# Band gap, bulk modulus and shear modulus of crystals that contain sodium from calculation

Below are 6 crystals that contain sodium. Their band gap, bulk modulus and shear modulus come from GFN1-xTB calculations carried out in tblite 0.8.0.

```
crystal            band gap (eV)  bulk modulus (GPa)  shear modulus (GPa)
NaAg3Cl4 (P-43m)           3.152                30.4                  3.0
NaLiAg6I8 (F-43m)          2.863                35.5                  7.8
NaCdC12 (P6/mmm)           0.000               108.9                 64.4
NaAg3I4 (P-43m)            2.885                34.0                  6.9
NaAg4Br5 (C2/m)            2.124                44.5                 10.1
NaAg4I5 (C2/m)             1.955                47.4                 15.5
```

Ranking the crystals by band gap reverses their ranking by bulk modulus, with no exception. Of all entries, NaCdC12 has the highest bulk modulus (108.9 GPa) and NaAg3Cl4 has the lowest (30.4 GPa).